### Crystals of space group P3m1: density, net spin moment per atom and mean nearest-neighbour distance

The table covers 10 crystals of space group P3m1. Each row gives the density, net spin moment per atom and mean nearest-neighbour distance as calculated with PBE in the unnamed code.

| crystal | density (g/cm³) | net moment per atom (μB) | mean nearest-neighbour distance (Å) |
|---|---|---|---|
| MgCu5O6 | 5.16 | 0.140 | 1.952 |
| MgCd2CoO4 | 5.39 | 0.383 | 2.032 |
| MgCd2CuO4 | 5.46 | 0.081 | 2.042 |
| TiV3SnC3 | 5.21 | 0.239 | 2.063 |
| FeCuTeO | 6.32 | 1.010 | 2.129 |
| ZrCrMoN3 | 7.50 | 0.000 | 2.135 |
| GdSc4In3O12 | 5.91 | 0.350 | 2.164 |
| GdScO3 | 6.41 | 1.400 | 2.175 |
| Gd3Sc4InO12 | 6.30 | 1.050 | 2.209 |
| MnCo6Ni5 | 8.94 | 1.126 | 2.460 |

There is a tendency for the density to be higher where the mean nearest-neighbour distance is larger. An exception to this is Gd3Sc4InO12 compared with ZrCrMoN3. Its mean nearest-neighbour distance is larger (2.209 Å against 2.135 Å), and still its density (6.30 g/cm³) is lower than that of ZrCrMoN3 (7.50 g/cm³).